# Debye temperature and lattice thermal conductivity at 300 K for a set of crystals that contain selenium

This table holds the Debye temperature and lattice thermal conductivity at 300 K that I calculated for 11 crystals that contain selenium. The calculations were done with PBEsol in GPAW.

```
crystal,elastic Debye temperature (K),lattice thermal conductivity at 300 K (W/(m K))
CsYSe2 (R-3m),226,2.49
NaLi7Se4 (P-43m),347,4.76
ZnSe (wurtzite),271,16.63
CsLiSe (P4/nmm),188,1.32
Li4SeS (R-3m),457,8.04
FeSe2 (Pnnm),486,31.12
GeSe (R3m),293,3.97
Na2Se (antifluorite),268,4.27
CsScSe2 (R-3m),248,2.57
MgCdSe2 (P-4m2),204,6.64
K2Se (antifluorite),192,2.85
```

The highest lattice thermal conductivity at 300 K in the table belongs to FeSe2 (31.12 W/(m K)), the lowest to CsLiSe (1.32 W/(m K)). On the whole, a higher lattice thermal conductivity at 300 K goes with a higher Debye temperature in this table.

An exception is MgCdSe2: its lattice thermal conductivity at 300 K (6.64 W/(m K)) is higher than that of GeSe (3.97 W/(m K)), yet its Debye temperature (204 K) is lower than that of GeSe (293 K). Comparing ZnSe with NaLi7Se4 gives another exception. ZnSe has the higher lattice thermal conductivity at 300 K, 16.63 W/(m K) compared with 4.76 W/(m K). Its Debye temperature, however, is lower, with 271 K for ZnSe and 347 K for NaLi7Se4. The 3 crystals that contain caesium have a mean lattice thermal conductivity at 300 K of 2.13 W/(m K). The others have a mean of 9.79 W/(m K).